Data for point defects in crystals that contain aluminium: calculated defect formation energy and maximum shift of a host atom

Listed here are 11 point defects in crystals that contain aluminium with their defect formation energy and maximum shift of a host atom. These are calculated values, obtained with PET-OMat-S in UPET 0.3.1, not measurements.

```
crystal     crystal structure                                                                          defect  defect formation energy (eV)  max. shift of a host atom (Å)
NbAl12                   Im-3                                               Al interstitial, cell of 27 atoms                           1.4                          0.685
AlAs                   Cmc2_1           As vacancy, −1% biaxial strain in the (10-10) plane, cell of 31 atoms                           2.5                          0.446
Al2Ga4SbP5                 Cm                               Sb-on-Ga antisite (site 2 of 4), cell of 24 atoms                           2.5                          0.440
AlSb                   Cmc2_1  Sb-on-Al antisite, +1.2% biaxial strain in the (11-20) plane, cell of 32 atoms                           1.7                          0.297
InAlSb2                 P-4m2      Sb-on-Al antisite, +1% biaxial strain in the (001) plane, cell of 32 atoms                           1.4                          0.253
Al3GaO6                    R3                                               Li interstitial, cell of 41 atoms                           0.6                          0.228
Al3Pd5                   Pbam                            Pd vacancy (next to 5 Al and 7 Pd), cell of 31 atoms                           0.2                          0.189
TiAl6W                   C2/m                                                N interstitial, cell of 25 atoms                          -0.1                          0.140
Ti2AlCu                P4/mmm                                                    Cu vacancy, cell of 31 atoms                           1.5                          0.059
MgAl3B8                  Pmmm                               Mg-on-Al antisite (site 2 of 2), cell of 48 atoms                          -0.4                          0.033
AlGa5As4P2                 R3                              Al-on-Ga antisite (next to 4 As), cell of 24 atoms                          -0.3                          0.010
```

Among these crystals the maximum shift of a host atom is largest for the Al interstitial in NbAl12 and smallest for the Al-on-Ga antisite in AlGa5As4P2, with values of 0.685 Å and 0.010 Å. As a rule, crystals with a larger maximum shift of a host atom also have a higher defect formation energy, though the tendency is not strict. Compare the Li interstitial in Al3GaO6 with the Cu vacancy in Ti2AlCu: the maximum shift of a host atom of the Li interstitial in Al3GaO6 is larger (0.228 Å against 0.059 Å), while its defect formation energy is lower (0.6 eV against 1.5 eV). This runs against the tendency.

Only neutral defects are included. Their energies are given for exchange of atoms with the pure elements.